Calculated volume per atom, band gap and density for crystals that contain tin

The following table gives calculated values of volume per atom, band gap and density for 14 crystals that contain tin. All calculations used r2SCAN and were run in the unnamed code.

| crystal | volume per atom (Å³) | band gap (eV) | density (g/cm³) |
|---|---|---|---|
| SnO2 (Pbcn) | 11.86 | 2.1 | 7.0 |
| Mg2Sn (antifluorite) | 25.76 | 0.2 | 3.6 |
| SnO (rock salt) | 16.35 | 1.0 | 6.8 |
| HfSnO4 (P-4m2) | 11.30 | 2.6 | 8.8 |
| SnO (P6_3mc) | 21.61 | 1.7 | 5.2 |
| Mg2Sn (Fm-3m) | 25.76 | 0.2 | 3.6 |
| SnSeS (P3m1) | 25.98 | 1.3 | 4.9 |
| ZrSnO4 (P-4m2) | 11.43 | 2.5 | 6.6 |
| CoSn (zinc blende) | 23.89 | 0.0 | 6.2 |
| SnSe (P6/mmm) | 28.45 | 0.0 | 5.8 |
| ZnSnN2 (R-3m) | 11.19 | 1.2 | 7.9 |
| SnSe (P6_3/mmc) | 33.73 | 0.6 | 4.9 |
| Nb3Sn (Cu3Au type) | 18.77 | 0.0 | 8.8 |
| SnTe (wurtzite) | 40.91 | 0.7 | 5.0 |

Reading down the volume per atom column, the largest value is that of SnTe, 40.91 Å³, and the smallest value is that of ZnSnN2, 11.19 Å³. In general, the higher the density, the smaller the volume per atom, although the trend is not strict.

Compare SnTe and Mg2Sn (antifluorite): the density is 5.0 g/cm³ for SnTe and 3.6 g/cm³ for Mg2Sn (antifluorite), so SnTe has the higher density. Its volume per atom, however, is larger: 40.91 Å³ against 25.76 Å³. Why is SnTe denser than Mg2Sn (antifluorite) despite its larger volume per atom? Its atoms are heavier on average (123.2 u against 55.8 u), and density is mean atomic mass over volume per atom. Split the table into the 5 crystals that contain oxygen and the rest. The mean volume per atom is 14.51 Å³ for the first group and 26.05 Å³ for the second.